The table below lists the volume per atom and formation energy of 8 crystals of space group P3m1, all calculated with PET-OMAD-S in UPET 0.3.1.

| crystal | volume per atom (Å³) | formation energy (eV/atom) |
|---|---|---|
| B3As2N | 11.1 | 0.129 |
| Al2In3BN6 | 12.2 | −0.371 |
| GaIn7N8 | 15.0 | −0.059 |
| Ba3AsPS8 | 25.4 | −1.200 |
| Be5CdTe3S3 | 19.5 | −0.537 |
| BeGeP2 | 17.3 | −0.205 |
| BeCd2SeS2 | 22.1 | −0.617 |
| Al2InAsP2 | 22.8 | −0.385 |

Among the crystals listed, Ba3AsPS8 has the largest volume per atom, at 25.4 Å³, while B3As2N has the smallest, at 11.1 Å³. Taken as a whole, the entries with a larger volume per atom show a lower formation energy in most cases. One departure concerns GaIn7N8 and Al2In3BN6. The volume per atom is 15.0 Å³ for GaIn7N8 and 12.2 Å³ for Al2In3BN6, while the formation energy is −0.059 eV/atom and −0.371 eV/atom respectively, so the formation energy of GaIn7N8 is higher despite the larger volume per atom. Splitting the table by whether the crystals contain nitrogen gives mean volumes per atom of 12.8 Å³ for those 3 and 21.4 Å³ for the rest.